# Crystals that contain antimony and their density, formation energy, minimum direct gap and volume per atom

Below, 8 crystals that contain antimony are listed together with their density, formation energy, minimum direct gap and volume per atom. All values were obtained from calculations with HSE06 in the unnamed plane-wave code.

| crystal | structure | density (g/cm³) | formation energy (eV/atom) | minimum direct gap (eV) | volume per atom (Å³) |
|---|---|---|---|---|---|
| Al6SbAsP4 | C222 | 3.01 | -0.61 | 1.81 | 22.20 |
| Li9BiSb2 | Immm | 4.03 | -0.70 | 1.15 | 17.68 |
| Ga6SbAsP4 | C222 | 4.63 | -0.43 | 1.52 | 22.09 |
| In6SbAsP4 | C222 | 5.07 | -0.30 | 0.77 | 27.56 |
| Ga4SbAs3 | Cm | 5.32 | -0.37 | 0.52 | 24.39 |
| LiScRhSb | F-43m | 7.07 | -1.07 | 1.52 | 16.25 |
| LiYRhSb | F-43m | 7.43 | -1.05 | 1.34 | 17.91 |
| LiLuRhSb | F-43m | 9.72 | -1.02 | 1.24 | 17.37 |

Crystals with a higher formation energy tend to have a larger volume per atom as well. One departure is seen for Li9BiSb2, whose formation energy of -0.70 eV/atom is higher than the -1.05 eV/atom of LiYRhSb, while its volume per atom of 17.68 Å³ is smaller than the 17.91 Å³ of LiYRhSb. Values of formation energy extend from -1.07 eV/atom, calculated for LiScRhSb, up to -0.30 eV/atom, calculated for In6SbAsP4.